For 13 films with (001) faces, the band gap, surface energy and ionisation energy were calculated with PBE in Quantum ESPRESSO 7.5 and collected in the table below.

| crystal | crystal structure | film | band gap (eV) | surface energy (J/m²) | ionisation energy (eV) |
|---|---|---|---|---|---|
| YN(001) | rock salt | 4.9 Å | 0.653 | 0.9 | 2.921 |
| Ba2HfO4(001) | I4/mmm | 13.6 Å | 2.745 | 0.5 | 3.688 |
| CaO(001) | rock salt | 19.4 Å | 2.959 | 0.7 | 4.085 |
| ZrTiO4(001) | P2_1 | 15.4 Å | 2.670 | 2.1 | 4.263 |
| SrTe2(001) | Pa-3 | 15.9 Å | 1.515 | 0.2 | 5.009 |
| Hf2S3O(001) | P2_1 | 13.1 Å | 1.539 | 0.7 | 5.375 |
| MgHf2O5(001) | Cmcm | 15.7 Å | 3.627 | 1.6 | 5.425 |
| NaTaO3(001) | Pnma | 11.1 Å | 3.033 | 1.0 | 6.266 |
| CrO2(001) | P4_2/mnm | 5.8 Å | 0.652 | 1.1 | 6.351 |
| HfTiO4(001) | P2_1/c | 7.8 Å | 2.450 | 1.2 | 6.351 |
| Ga2O3(001) | C2/m | 11.4 Å | 1.030 | 1.0 | 6.785 |
| ZnWO4(001) | P2/c | 7.5 Å | 2.773 | 0.9 | 7.541 |
| CaZnF4(001) | I4_1/a | 8.4 Å | 5.015 | 0.4 | 8.327 |

Between the ionisation energy and the band gap, the table revealed no consistent tendency. Although the ionisation energy of NaTaO3(001) (6.266 eV) was close to that of CrO2(001) (6.351 eV), the band gap differed markedly between them, 3.033 eV against 0.652 eV.